For each of 6 crystals that contain copper, the following table gives the net spin moment per atom, degree of spin polarisation near the Fermi level and mean nearest-neighbour distance as calculated with r2SCAN in VASP.

\begin{tabular}{lrrr}
\hline
crystal & net moment per atom (μB) & degree of spin polarisation (\%) & mean nearest-neighbour distance (Å) \\
\hline
Al2Co3Ni2Cu3 (Pm) & 0.66 & 51.1 & 2.4570 \\
AlCoCuIr (P3m1) & 0.45 & 30.5 & 2.5143 \\
CoCu3 (P6\_3/mmc) & 0.43 & 57.4 & 2.5218 \\
CoCu8 (I4/mmm) & 0.20 & 9.8 & 2.5318 \\
Al2Ni2Cu3Pt3 (Pm) & 0.16 & 27.6 & 2.5453 \\
RbCuCl3 (P6\_3/mmc) & 0.20 & 100.0 & 2.6363 \\
\hline
\end{tabular}

Across the table, the mean nearest-neighbour distance ranges from 2.4570 Å for Al2Co3Ni2Cu3 to 2.6363 Å for RbCuCl3. Moving to entries with a larger net spin moment per atom, one usually finds that the mean nearest-neighbour distance is smaller. This does not hold for RbCuCl3 compared with Al2Ni2Cu3Pt3. With a larger net spin moment per atom, 0.20 μB versus 0.16 μB, RbCuCl3 nonetheless has a larger mean nearest-neighbour distance, 2.6363 Å versus 2.5453 Å. Some of these crystals exist only on paper, and calculations of this kind cannot show whether all of them can be made.